**Crystals of space group P-6m2 that contain sulfur: lattice parameter c, density of states near the Fermi level and density**

The values in this table are lattice parameter c, density of states near the Fermi level and density for 7 crystals of space group P-6m2 that contain sulfur, calculated in GPAW 26.7.0 at the LDA level.

\begin{tabular}{lrrr}
\hline
crystal & c (Å) & DOS within 0.2 eV of the Fermi level (states/eV per atom) & density (g/cm³) \\
\hline
ReSnS4 & 11.4647 & 0.37 & 6.4 \\
TaTeS & 12.9693 & 1.08 & 8.9 \\
NbSnS4 & 11.4404 & 0.52 & 4.9 \\
NbSbS4 & 11.7436 & 0.62 & 4.9 \\
NbWS4 & 11.9372 & 0.41 & 6.4 \\
TaWSe2S2 & 12.3666 & 0.46 & 8.6 \\
PtSeS & 10.5597 & 0.55 & 9.3 \\
\hline
\end{tabular}

The density of states near the Fermi level is highest for TaTeS, with 1.08 states/eV per atom, and lowest for ReSnS4, with 0.37 states/eV per atom. I could not see any consistent connection between the densities and the densities of states near the Fermi level in this set.